Computed minimum direct gap, electron affinity and ionisation energy for a set of films with (10-10) faces

The following table holds the minimum direct gap, electron affinity and ionisation energy of 17 films with (10-10) faces. The values come from calculations in VASP with HSE06. Before these calculations, all structures had been relaxed with PBE.

```
crystal          crystal structure                    film  minimum direct gap (eV)  electron affinity (eV)  ionisation energy (eV)
LiCl(10-10)               wurtzite                  13.6 Å                      7.1                    1.43                     8.5
MgO(10-10)                P6_3/mmc                  18.3 Å                      4.5                    1.85                     6.4
Na3ICl2(10-10)               P-3m1                  11.0 Å                      4.1                    2.33                     6.4
ScAl2N3(10-10)               P-3m1                   9.1 Å                      2.4                    2.56                     4.8
AlN(10-10)                wurtzite                   8.1 Å                      3.8                    2.74                     6.4
Sc2AlN3(10-10)                   –  8 Å, Sc at the surface                      1.7                    2.79                     4.4
LaCl3(10-10)                P6_3/m                  13.2 Å                      5.7                    2.85                     8.6
ScAlN2(10-10)                 R-3m                   5.3 Å                      1.7                    3.40                     5.1
Li3Bi(10-10)              P6_3/mmc                   8.3 Å                      0.4                    3.43                     3.8
B6As2PN3(10-10)               P31m                  13.4 Å                      1.1                    3.57                     4.5
AlP(10-10)                wurtzite                  16.8 Å                      2.7                    3.59                     6.1
GaSb(10-10)               wurtzite                  15.2 Å                      1.1                    3.78                     4.8
Cd2TeSe(10-10)                   –  8 Å, Te at the surface                      1.8                    3.83                     5.6
PbS(10-10)                  P6_3mc                   7.1 Å                      1.5                    3.92                     5.4
CdTe(10-10)               wurtzite                  16.2 Å                      1.8                    3.95                     5.8
InSb(10-10)               wurtzite                  16.2 Å                      0.9                    4.01                     4.9
HgS(10-10)                  P6_3mc                   7.4 Å                      1.3                    4.84                     6.1
```

The electron affinity ranges from 1.43 eV for LiCl(10-10) to 4.84 eV for HgS(10-10). Crystals with a larger minimum direct gap tend to have a smaller electron affinity. CdTe(10-10) and Li3Bi(10-10) depart from this tendency. The minimum direct gap of CdTe(10-10) is larger (1.8 eV against 0.4 eV), but its electron affinity is larger (3.95 eV against 3.43 eV). The mean electron affinity is 2.20 eV among the 3 crystals that contain chlorine and 3.45 eV among the others.